# Table of calculated maximum zone-centre phonon frequency without LO shift, minimum optical phonon frequency, mean nearest-neighbour distance and formation energy for crystals that contain boron

The maximum zone-centre phonon frequency without LO shift, minimum optical phonon frequency, mean nearest-neighbour distance and formation energy reported here for 10 crystals that contain boron are calculated values. They were obtained with UPET 0.3.1, using PET-MAD-S 1.6.

```
crystal     structure  max. phonon at Γ, no LO shift (cm⁻¹)  min. optical phonon at Γ (cm⁻¹)  mean nearest-neighbour distance (Å)  formation energy (eV/atom)
B2SbP            P3m1                                 772.9                           153.14                                 2.04                       0.084
Ru2B3        P6_3/mmc                                 722.5                           106.84                                 2.05                      −0.368
ScAl2B3N6        P31m                                1069.1                            96.01                                 1.66                      −1.016
Sc3B5As8           Pm                                 834.0                            62.16                                 2.12                      −0.247
Al2InBP4          R3m                                 713.3                            58.71                                 2.25                      −0.322
Sc2GaB3Sb6       P3m1                                 566.2                           −28.21                                 2.43                       0.134
GaCdB4           Pmmm                                 767.0                           −51.18                                 2.05                       0.430
W4BS            I-4m2                                 624.1                           −97.11                                 2.28                       0.427
Sc2Al2BN5         R3m                                1101.2                          −191.05                                 1.83                      −1.282
Y2Al3BN6           Cm                                1239.4                          −477.50                                 1.83                      −1.302
```

The formation energies and maximum zone-centre phonon frequencies without LO shift in the table are broadly anticorrelated: crystals with a higher formation energy mostly show a lower maximum zone-centre phonon frequency without LO shift. One deviation from the trend is found when B2SbP is compared with Ru2B3: with a higher formation energy (0.084 eV/atom against −0.368 eV/atom), B2SbP nevertheless has a maximum zone-centre phonon frequency without LO shift that is higher (772.9 cm⁻¹ against 722.5 cm⁻¹).

Negative entries in the phonon frequency table correspond to imaginary frequencies. A structure with such frequencies is not stable in this form.